Listed here are 12 crystals of space group P3m1 with their volume per atom and shear modulus, calculated at the PET-OMat-S level using UPET. Calculations of this kind do not show whether all of these crystals can be made, and some of them exist only on paper.

| crystal | volume per atom (Å³) | shear modulus (GPa) |
|---|---|---|
| AlGa4InAs6 | 24.7 | 33.81 |
| Zn5CuTe6 | 28.9 | 17.66 |
| VGaSiC | 15.1 | 19.07 |
| VWC2 | 12.2 | 33.58 |
| MgCo6Si4Ge2 | 12.3 | 94.41 |
| TaWMo2CN3 | 10.5 | 210.80 |
| AlCuIr2 | 13.9 | 99.87 |
| Ga8P3N5 | 14.8 | 63.55 |
| Ta3NbC2N2 | 13.8 | 39.39 |
| MnPb2TeSe2 | 28.2 | 18.98 |
| Al4CoCu3 | 13.6 | 38.09 |
| TaWC | 13.3 | 126.40 |

The table shows a general trend of lower shear moduli in crystals with larger volumes per atom. The tendency does not hold for AlCuIr2 and VWC2. The volume per atom is 13.9 Å³ for AlCuIr2 and 12.2 Å³ for VWC2, so it is larger for AlCuIr2, whereas the shear modulus of AlCuIr2 (99.87 GPa) is higher than that of VWC2 (33.58 GPa). Of the crystals in the table, Zn5CuTe6 has the largest volume per atom (28.9 Å³) and TaWMo2CN3 the smallest (10.5 Å³). Taking the 5 crystals that contain carbon as a group, I obtain a mean volume per atom of 13.0 Å³, against 19.5 Å³ for all other entries.